Crystals that contain tellurium: computed density and elastic constant C13

The table summarizes the density and elastic constant C13 computed for 14 crystals that contain tellurium, using the MACE-MPA-0+D3(BJ) method as implemented in MACE.

```json
[
  {"crystal": "CdAg2SiTe4", "structure": "I-42m", "density (g/cm³)": 5.793, "C13 (GPa)": 39.34},
  {"crystal": "BiAsTe2", "structure": "P3m1", "density (g/cm³)": 7.526, "C13 (GPa)": 37.89},
  {"crystal": "Zn4TeSe3", "structure": "R3m", "density (g/cm³)": 5.377, "C13 (GPa)": 36.31},
  {"crystal": "SbAsTeSe2", "structure": "R3m", "density (g/cm³)": 6.210, "C13 (GPa)": 33.26},
  {"crystal": "Sb3AsTe4Se2", "structure": "R3m", "density (g/cm³)": 6.496, "C13 (GPa)": 30.04},
  {"crystal": "BiSb3Te5Se", "structure": "R3m", "density (g/cm³)": 6.871, "C13 (GPa)": 28.21},
  {"crystal": "MoTeSe", "structure": "P-6m2", "density (g/cm³)": 7.523, "C13 (GPa)": 19.24},
  {"crystal": "Al8Te3Se3S2", "structure": "P3m1", "density (g/cm³)": 3.586, "C13 (GPa)": 17.22},
  {"crystal": "Mg2Al2Te2S3", "structure": "P-3m1", "density (g/cm³)": 3.521, "C13 (GPa)": 15.07},
  {"crystal": "NaLiTe", "structure": "P4/nmm", "density (g/cm³)": 3.725, "C13 (GPa)": 14.19},
  {"crystal": "GaTe", "structure": "P6_3mc", "density (g/cm³)": 5.626, "C13 (GPa)": 13.81},
  {"crystal": "ZnSnTe2", "structure": "R3m", "density (g/cm³)": 5.773, "C13 (GPa)": 12.51},
  {"crystal": "YSiTe3", "structure": "P-31m", "density (g/cm³)": 5.183, "C13 (GPa)": 4.04},
  {"crystal": "TiPbTeO2", "structure": "P4/mmm", "density (g/cm³)": 7.630, "C13 (GPa)": -8.22}
]
```

Among the crystals listed, TiPbTeO2 exhibits the highest density, at 7.630 g/cm³, while Mg2Al2Te2S3 exhibits the lowest, at 3.521 g/cm³. Within this table, the density shows no systematic dependence on the elastic constant C13. The 3 crystals that contain arsenic show a mean density of 6.744 g/cm³, compared with 5.510 g/cm³ for the remaining ones. It is not shown by such calculations that all of these crystals can be produced, and several are known only from theory.